### Scandium-doped crystals: maximum atomic spin moment and gap between filled and empty levels

The table lists the maximum atomic spin moment and gap between filled and empty levels of 8 scandium-doped crystals, all calculated with HSE06 in VASP 6.6.1. All crystals entered the calculations in structures previously relaxed with r2SCAN.

| crystal | crystal structure | defect | max. spin moment of an atom (μB) | gap between filled and empty levels (eV) |
|---|---|---|---|---|
| LiLa2FeO6 | R-3 | Sc-doped, cell of 40 atoms | 2.8 | 2.363 |
| CaB2S4 | Cccm | Sc-doped, cell of 42 atoms | 0.7 | 1.148 |
| SrWO4 | I4_1/a | Sc-doped, cell of 24 atoms | 0.7 | 0.999 |
| ZnTe | wurtzite | Sc-doped, cell of 36 atoms | 0.6 | 0.081 |
| CaMoO4 | I4_1/a | Sc-doped, cell of 48 atoms | 0.4 | 0.000 |
| PbTiO3 | P4mm | Sc-doped, cell of 40 atoms | 0.3 | 0.320 |
| Sr3Ti2O7 | I4/mmm | Sc-doped, cell of 48 atoms | 0.1 | 0.000 |
| BaH2 | Pnma | Sc-doped, cell of 24 atoms | 0.0 | 0.482 |

In most pairs of crystals, the one with the larger gap between filled and empty levels also has the larger maximum atomic spin moment. Compare Sc-doped BaH2 and Sc-doped CaMoO4: the gap between filled and empty levels is 0.482 eV for Sc-doped BaH2 and 0.000 eV for Sc-doped CaMoO4, while the maximum atomic spin moment is 0.0 μB and 0.4 μB. Against the tendency, the maximum atomic spin moment of Sc-doped BaH2 is smaller.